The calculations used r2SCAN in VASP 6.6.1 and cover 10 crystals of three elements. For each, the table gives the band gap and extinction coefficient at 193 nm. The crystal structures had been relaxed beforehand with a different method, PBEsol.

| crystal | structure | band gap (eV) | extinction coefficient at 193 nm |
|---|---|---|---|
| TiAlRu6 | Pmm2 | 0.0 | 2.619 |
| KHS | Pmc2_1 | 3.5 | 0.420 |
| CuInS2 | I-42d | 0.4 | 1.778 |
| Ge4Te3Se | Pm | 0.3 | 2.041 |
| LaLuO3 | Pnma | 4.8 | 0.711 |
| NaHS | Pmc2_1 | 3.6 | 0.609 |
| LuYO3 | Pnma | 5.0 | 0.821 |
| TiAlCu6 | Pmm2 | 0.0 | 2.099 |
| TiAlNi6 | Pmm2 | 0.0 | 1.860 |
| TiAlAg6 | Pmm2 | 0.0 | 1.722 |

TiAlRu6 shows the highest extinction coefficient at 193 nm, 2.619. At the other end, KHS has the lowest extinction coefficient at 193 nm, 0.420. Crystals with a higher extinction coefficient at 193 nm tend to have a smaller band gap. The tendency does not hold for LuYO3 and KHS. Although LuYO3 has a higher extinction coefficient at 193 nm, 0.821 compared with 0.420, its band gap of 5.0 eV is larger than the 3.5 eV of KHS. A mean extinction coefficient at 193 nm of 2.075 is found for the 4 crystals that contain titanium, while the other crystals average 1.063.